## Calculated band gap, formation energy, density and volume per atom of crystals of 5 elements

The table lists the band gap, formation energy, density and volume per atom of 11 crystals of 5 elements, all calculated with optB88-vdW in CP2K.

```
crystal	band gap (eV)	formation energy (eV/atom)	density (g/cm³)	volume per atom (Å³)
TaNbWMoSe8 (Pmm2)	0.00	-0.715	7.35	22.324
Hf2WMoSe3S5 (Pm)	0.00	-1.102	6.76	21.169
Bi3SbTeSe3S2 (Cm)	0.26	-0.393	6.56	29.808
ZrTi2TaSi4Ge4 (C222)	0.00	-0.301	6.55	16.291
HfWMo2Se3S5 (Pm)	0.00	-1.013	6.50	20.247
Hf2Ti2Br3N4Cl (Pm)	1.22	-1.921	5.60	19.384
CaScBiTe2Se2 (P2/m)	0.71	-1.163	5.52	30.408
Hf2Ti2BrN4Cl3 (Pm)	1.19	-1.976	5.18	18.583
AlGa2B3As3N3 (P-62m)	0.73	-0.030	3.90	16.516
CsNaYTlCl6 (F-43m)	4.23	-2.212	3.66	30.023
Al2GaB3As3N3 (P-62m)	0.74	-0.183	3.58	16.350
```

There is a tendency for the density to be lower in crystals whose band gap is larger. The tendency does not hold for Hf2Ti2Br3N4Cl and AlGa2B3As3N3. The band gap of Hf2Ti2Br3N4Cl is larger (1.22 eV against 0.73 eV), but its density is higher (5.60 g/cm³ against 3.90 g/cm³). Bi3SbTeSe3S2 and HfWMo2Se3S5 also break the trend. The band gap of Bi3SbTeSe3S2 is larger (0.26 eV vs. 0.00 eV), but its density is higher (6.56 g/cm³ vs. 6.50 g/cm³). The 3 crystals that contain chlorine have a mean band gap of 2.21 eV, the others one of 0.30 eV.